The table below lists 6 crystals of space group R3m that contain sulfur with their lattice parameter a and formation energy. All values were calculated with r2SCAN+D3(BJ)-ATM in the unnamed code.

| crystal | a (Å) | formation energy (eV/atom) |
|---|---|---|
| MoS2 | 3.175 | -1.0627 |
| ZnAlPS | 3.833 | -0.8898 |
| GaInS2 | 3.718 | -0.7571 |
| NaMoSO | 3.089 | -1.2903 |
| In4CdSb4S | 4.553 | -0.3039 |
| WS2 | 3.173 | -0.9972 |

Among these crystals, In4CdSb4S has the largest lattice parameter a (4.553 Å) and NaMoSO the smallest (3.089 Å). On the whole, a larger lattice parameter a goes with a higher formation energy in this table. Expect some exceptions. Not every pair follows this. For MoS2 the lattice parameter a is 3.175 Å and the formation energy is -1.0627 eV/atom. For WS2 they are 3.173 Å and -0.9972 eV/atom. So the larger lattice parameter a here comes with the lower formation energy.